### Notes on band gaps in crystals that contain caesium

Calculated band gaps for 13 crystals that contain caesium (r2SCANh, VASP). These calculations use geometries relaxed earlier with PBEsol. Mean atomic masses were taken from the formulae and are not outputs of the runs.

| crystal | structure | band gap (eV) | mean atomic mass (u) |
|---|---|---|---|
| CsI | CsCl type | 5.148 | 129.9 |
| Cs2SnI6 | Fm-3m | 0.760 | 127.3 |
| CsRbSnI6 | F-43m | 0.721 | 122.1 |
| Cs2SnI5Cl | I4mm | 1.017 | 117.2 |
| CsRbSnI5Cl | Imm2 | 1.005 | 111.9 |
| Cs2TiCu2Se4 | P4_2/mcm | 2.170 | 84.1 |
| CsYCdN2 | P222 | 1.181 | 72.4 |
| CsRbY2Cd2N4 | P222 | 1.141 | 67.7 |
| Cs2TeCl6 | Fm-3m | 3.430 | 67.3 |
| Cs2TiCl6 | Fm-3m | 3.412 | 58.5 |
| CsLiS | P6_3/mmc | 3.479 | 57.3 |
| Cs2SnF6 | P-3m1 | 7.545 | 55.4 |
| CsKSnF6 | P3m1 | 7.403 | 45.0 |

Cs2SnF6 has the largest band gap, at 7.545 eV. CsRbSnI6 has the smallest, at 0.721 eV. Where the mean atomic mass is higher, the band gap tends to be smaller. The trend fails for CsI and CsRbY2Cd2N4. Although the mean atomic mass of CsI is higher (129.9 u, against 67.7 u), its band gap is larger, at 5.148 eV against 1.141 eV. The 3 crystals that contain rubidium have a mean band gap of 0.956 eV, the others one of 3.554 eV.